## Table of formation energy and minimum direct gap for crystals that contain oxygen

The following table summarises formation energy and minimum direct gap for 12 crystals that contain oxygen. The values were computed in the unnamed code at the r2SCAN level.

```
crystal,structure,formation energy (eV/atom),minimum direct gap (eV)
MgSiO3,R-3,-2.96,7.21
YPO4,I4_1/amd,-3.31,6.79
Ca2Nb2O7,C2/m,-3.17,4.67
LaScO3,P3m1,-3.60,4.17
Sc2O3,R3m,-3.72,4.09
SrZrSnPbO6,F-43m,-2.58,3.81
VTlO3,Pbcm,-2.10,3.15
NbBiO4,Cmc2_1,-2.28,3.15
Mg2TaSb3O12,Cmm2,-2.24,2.71
BiVO4,I4_1/a,-2.12,2.49
MoTeO6,Cmmm,-1.43,1.44
AgBiO2,P4mm,-0.65,0.98
```

Of the crystals listed, AgBiO2 has the highest formation energy, at -0.65 eV/atom, and Sc2O3 the lowest, at -3.72 eV/atom. The minimum direct gap and the formation energy tend to move in opposite directions, a larger minimum direct gap usually being accompanied by a lower formation energy.

One departure from this is found for MgSiO3 compared with Sc2O3. The minimum direct gap is larger for MgSiO3 (7.21 eV against 4.09 eV), but the formation energy is higher (-2.96 eV/atom against -3.72 eV/atom). The 3 crystals that contain bismuth have a mean formation energy of -1.68 eV/atom, the others one of -2.79 eV/atom.